# Table of formation energy, volume per atom, bulk modulus and shear modulus for a set of crystals that contain gallium

For this screening we calculated the formation energy, volume per atom, bulk modulus and shear modulus of 12 crystals that contain gallium using PBEsol as implemented in VASP, and the results are collected in the table.

| crystal | formation energy (eV/atom) | volume per atom (Å³) | bulk modulus (GPa) | shear modulus (GPa) |
|---|---|---|---|---|
| AlGa2B3N6 (P31m) | -0.76 | 8.429 | 248 | 140.9 |
| ScAlGaN3 (I4mm) | -1.14 | 9.767 | 223 | 155.7 |
| Al5GaN6 (P31m) | -1.37 | 10.612 | 200 | 117.5 |
| Al5GaN6 (Pm) | -1.35 | 10.628 | 200 | 117.0 |
| Mg2Be9Ga (P-62m) | 0.35 | 11.111 | 85 | 60.0 |
| GaP (R-3m) | -0.28 | 20.157 | 78 | 52.8 |
| GaAlP2 (P3m1) | -0.48 | 20.286 | 86 | 47.8 |
| Ga3AsP2 (Imm2) | -0.37 | 20.893 | 79 | 49.8 |
| Al2Ga3InP6 (P3m1) | -0.41 | 21.064 | 81 | 44.9 |
| GaAgHg2S4 (I-42m) | -0.35 | 23.154 | 65 | 18.3 |
| AlGaCu2Te4 (I-4) | -0.27 | 26.868 | 57 | 25.9 |
| GaIn4As5 (I-4) | -0.22 | 27.039 | 58 | 28.8 |

The highest bulk modulus belongs to AlGa2B3N6 and the lowest bulk modulus to AlGaCu2Te4, with 248 GPa and 57 GPa respectively. There is a general tendency for a larger volume per atom to come with a lower bulk modulus, with some exceptions. An exception to this trend shows up with Al2Ga3InP6 and GaP. Although Al2Ga3InP6 has the larger volume per atom of the two (21.064 Å³ against 20.157 Å³), its bulk modulus is higher, at 81 GPa against 78 GPa.

Calculations like these don't tell us whether all of these crystals can actually be made, and some of them exist only on paper.